### Calculated mean nearest-neighbour distance and density for crystals of space group Cm

We calculated the mean nearest-neighbour distance and density of 10 crystals of space group Cm with MEAM, using LAMMPS, and the results are collected in the table. The mean atomic mass is not a calculated result. It follows directly from the formula.

| crystal | mean nearest-neighbour distance (Å) | mean atomic mass (u) | density (g/cm³) |
|---|---|---|---|
| Pt5Mo | 2.73 | 178.6 | 19.84 |
| ZrCu | 2.63 | 77.4 | 7.42 |
| MnFe4Ni11 | 2.50 | 57.7 | 8.46 |
| Fe2CoNi2 | 2.50 | 57.6 | 8.39 |
| FeCo | 2.44 | 57.4 | 8.27 |
| FeNi | 2.50 | 57.3 | 8.26 |
| MnFe5Co | 2.45 | 56.2 | 7.96 |
| Al4Co3 | 2.41 | 40.7 | 5.22 |
| Si11C | 2.23 | 26.7 | 2.42 |
| Si5C3 | 1.98 | 22.1 | 2.89 |

The mean nearest-neighbour distance spans from 1.98 Å for Si5C3 up to 2.73 Å for Pt5Mo. If we compare the mean atomic mass with the mean nearest-neighbour distance, we find that the two rise together for the most part. One exception is FeCo compared with FeNi. Although the mean atomic mass of FeCo is higher, at 57.4 u against 57.3 u, its mean nearest-neighbour distance of 2.44 Å is smaller than the 2.50 Å of FeNi.